Calculated values of surface energy, work function, density of states near the Fermi level and mean nearest-neighbour distance are given for 19 films that contain titanium. The calculations used PBEsol in the unnamed code.

| crystal | crystal structure | film | surface energy (J/m²) | work function (eV) | DOS within 0.2 eV of the Fermi level (states/eV per atom) | mean nearest-neighbour distance (Å) |
|---|---|---|---|---|---|---|
| TiZnTe4(100) | P2/m | 5.9 Å | 0.201 | 5.182 | 0.36 | 2.669 |
| Zr3Ti3SiGe2(10-10) | P-62m | 6.1 Å | 2.372 | 3.671 | 1.33 | 2.619 |
| TiSiGe(110) | Fdd2 | 6.4 Å | 1.855 | 4.289 | 0.66 | 2.557 |
| Ti4NbRu5(101) | P4/m | 8.4 Å | 3.057 | 3.821 | 0.78 | 2.506 |
| TiAl(010) | C2/m | 13.2 Å | 2.036 | 3.509 | 0.74 | 2.699 |
| Ti2CrN3(001) | Immm | 17.5 Å | 2.800 | 3.417 | 0.38 | 2.033 |
| ZrTiNbN3(010) | Imm2 | 6.6 Å | 1.522 | 2.679 | 0.41 | 2.108 |
| Ti2MoSi6(001) | C222 | 12.9 Å | 2.195 | 3.737 | 0.61 | 2.539 |
| TiWO4(100) | I-4m2 | 7.8 Å | 1.011 | 3.903 | 0.13 | 1.884 |
| TiNbC2(110) | P4/mmm | 4.4 Å | 1.946 | 3.674 | 0.38 | 2.127 |
| TiAl2Ag(110) | P4/mmm | 4.1 Å | 1.476 | 4.112 | 0.83 | 2.705 |
| TiTa4Mo5(110) | P4/mmm | 9.0 Å | 2.825 | 4.688 | 0.93 | 2.686 |
| Ti3CN2(100) | C2/m | 4.5 Å | 3.694 | 3.822 | 0.44 | 2.056 |
| TiGe2(100) | Fddd | 3.7 Å | 1.647 | 4.069 | 0.77 | 2.519 |
| TiV3Al2C2(11-20) | P3m1 | 7.3 Å | 3.016 | 3.691 | 0.68 | 2.135 |
| Ti2Ga(10-10) | P6_3/mmc | 15.5 Å | 2.347 | 3.924 | 1.41 | 2.592 |
| MgTi(110) | CsCl type | 7.1 Å | 1.528 | 4.199 | 1.72 | 2.791 |
| TiC(001) | rock salt | 12.9 Å | 1.893 | 4.603 | 0.14 | 2.108 |
| ZrTiVN3(11-20) | P3m1 | 7.6 Å | 2.618 | 3.187 | 0.59 | 1.995 |

On the whole, the density of states near the Fermi level rises with the mean nearest-neighbour distance. For TiZnTe4(100) and TiV3Al2C2(11-20) the order is different: TiZnTe4(100) has the larger mean nearest-neighbour distance (2.669 Å versus 2.135 Å), while its density of states near the Fermi level (0.36 states/eV per atom) is lower than that of TiV3Al2C2(11-20) (0.68 states/eV per atom). Similarly, TiAl(010) has a larger mean nearest-neighbour distance than Ti2Ga(10-10), at 2.699 Å compared with 2.592 Å, while its density of states near the Fermi level is lower, at 0.74 states/eV per atom compared with 1.41 states/eV per atom. Compare TiSiGe(110) and Ti2Ga(10-10): close in mean nearest-neighbour distance (2.557 Å, 2.592 Å), they are well apart in density of states near the Fermi level (0.66 states/eV per atom, 1.41 states/eV per atom). Values of density of states near the Fermi level range from 0.13 states/eV per atom for TiWO4(100) to 1.72 states/eV per atom for MgTi(110).